Computed values of volume per atom and density for crystals of two elements

For 6 crystals of two elements, the volume per atom and density were calculated with revPBE0 using VASP. The results are collected in the following table. The column for mean atomic mass requires no calculation of the kind described above. It is determined by the formula.

| crystal | mean atomic mass (u) | volume per atom (Å³) | density (g/cm³) |
|---|---|---|---|
| PbTe (NiAs type) | 167 | 35.8 | 7.8 |
| NbAs (I4_1md) | 84 | 17.3 | 8.1 |
| LaN (P6_3/mmc) | 76 | 21.5 | 5.9 |
| LaN (rock salt) | 76 | 18.6 | 6.8 |
| YN (P6_3/mmc) | 51 | 17.1 | 5.0 |
| SiO2 (I-42d) | 20 | 15.7 | 2.1 |

Crystals with a higher density tend to have a higher mean atomic mass as well. Comparing NbAs with PbTe gives a counterexample. The density is higher for NbAs (8.1 g/cm³ against 7.8 g/cm³), while the mean atomic mass is lower (84 u against 167 u). That PbTe is less dense than NbAs while having heavier atoms is due to the space they take up: 35.8 Å³ per atom, compared with 17.3 Å³ in NbAs.